# Mean nearest-neighbour distance and Debye temperature of crystals of space group C2/m

Listed here are 12 crystals of space group C2/m with their mean nearest-neighbour distance and Debye temperature, all calculated at the SevenNet-l3i5 level using SevenNet.

```
crystal,mean nearest-neighbour distance (Å),elastic Debye temperature (K)
In3WMo2O12,2.01,439
Ga3AlN4,2.08,608
Ti4NbN5,2.12,731
Na2LiRh3O6,2.15,433
Sc2AlGaInN5,2.17,583
YSc4AlN6,2.21,748
La2TeSO2,2.43,266
Co5Ir,2.49,417
Al4Co2NiCuRu4,2.52,401
ScTaPb2S6,2.56,222
CoRhIr2,2.65,359
Hf5MnAs4,2.65,258
```

The Debye temperature generally runs against the mean nearest-neighbour distance: where one is larger, the other is usually lower. The tendency does not hold for YSc4AlN6 against In3WMo2O12: the mean nearest-neighbour distance is larger for YSc4AlN6 (2.21 Å against 2.01 Å), whereas its Debye temperature is higher (748 K against 439 K).